Calculated surface energy, minimum direct gap and ionisation energy of films with (010) faces

Each row holds one of 8 films with (010) faces, together with its surface energy, minimum direct gap and ionisation energy. The values come from r2SCAN calculations run in VASP 6.6.1.

| crystal | crystal structure | film | surface energy (J/m²) | minimum direct gap (eV) | ionisation energy (eV) |
|---|---|---|---|---|---|
| Na3In2CoO6(010) | C2/m | 4.7 Å | 1.524 | 0.944 | 3.870 |
| YSc5N6(010) | Cmmm | 13.6 Å | 1.505 | 0.408 | 3.942 |
| AlGaO3(010) | Cc | 11.2 Å | 1.210 | 3.714 | 7.395 |
| Ta2O5(010) | Cmmm | 13.1 Å | 0.793 | 2.438 | 5.869 |
| Nb2O5(010) | Pmmn | 12.8 Å | 0.786 | 2.649 | 6.079 |
| NbVO5(010) | Cm | 9.2 Å | 0.720 | 2.206 | 7.013 |
| GaIn2AsP2(010) | Cc | 12.3 Å | 0.687 | 1.453 | 5.381 |
| Ga2InSb3(010) | Imm2 | 20.2 Å | 0.530 | 0.655 | 4.669 |

As a tendency, minimum direct gap and ionisation energy rise together. Entries with a larger minimum direct gap generally show a higher ionisation energy. For Na3In2CoO6(010) and YSc5N6(010) the tendency is reversed: minimum direct gap 0.944 eV against 0.408 eV, ionisation energy 3.870 eV against 3.942 eV, so Na3In2CoO6(010) has the larger minimum direct gap but the lower ionisation energy.